**Band gaps, crystals of two elements**

The band gaps of 7 crystals of two elements were calculated with LAK, using VASP 6.6.1, and are given in the table. All structures had been relaxed with r2SCAN before these calculations. The mean atomic mass column comes from the formula, not from the calculations.

```
crystal,mean atomic mass (u),band gap (eV)
AuSb4 (Ccce),137,0.000
TaP (I4_1md),106,0.000
Bi2Te3 (R-3m),160,0.000
RuGe (P2_13),87,0.260
Cs2Te3 (Cmc2_1),130,0.917
Si7Ge (Amm2),34,1.103
AlN (rock salt),20,5.838
```

A larger band gap generally goes with a lower mean atomic mass here, though not in every case. One exception: the band gap of Cs2Te3 is larger than that of TaP, 0.917 eV against 0.000 eV, yet its mean atomic mass, 130 u, is higher than 106 u.